For 9 crystals of space group Cm that contain oxygen, the density, maximum zone-centre phonon frequency without LO shift, minimum optical phonon frequency and Poisson's ratio were calculated with MACE-MPA-0, using MACE, and the results are collected in the following table.

| crystal | density (g/cm³) | max. phonon at Γ, no LO shift (cm⁻¹) | min. optical phonon at Γ (cm⁻¹) | Poisson's ratio |
|---|---|---|---|---|
| ScNb2AlO8 | 4.014 | 871 | 98.50 | 0.328 |
| In2SiGeO7 | 5.157 | 1009 | 96.10 | 0.323 |
| Sc2TiSnO7 | 3.931 | 861 | 86.47 | 0.338 |
| In2GeSnO7 | 5.614 | 844 | 74.72 | 0.316 |
| La3ScO6 | 5.499 | 549 | 67.79 | 0.332 |
| Mg2Zn3CdO6 | 4.825 | 568 | 59.89 | 0.360 |
| GdGa2InO6 | 6.483 | 639 | 58.35 | 0.318 |
| La4S5O | 4.715 | 424 | 56.71 | 0.339 |
| LaBi3O8 | 7.990 | 605 | 31.23 | 0.304 |

The highest Poisson's ratio in the table is found for Mg2Zn3CdO6, at 0.360, and the lowest Poisson's ratio for LaBi3O8, at 0.304. Crystals with a higher Poisson's ratio are generally found to have a lower density, although the trend is not followed in every case. The trend does not hold for Mg2Zn3CdO6 and ScNb2AlO8: although Mg2Zn3CdO6 has the higher Poisson's ratio of the two (0.360 against 0.328), its density of 4.825 g/cm³ is higher than the 4.014 g/cm³ of ScNb2AlO8. Averaged over the 3 crystals that contain indium, the Poisson's ratio comes to 0.319, against 0.334 for the crystals that do not.

Whether all of these crystals can actually be made is not shown by calculations of this kind, and some exist only on paper.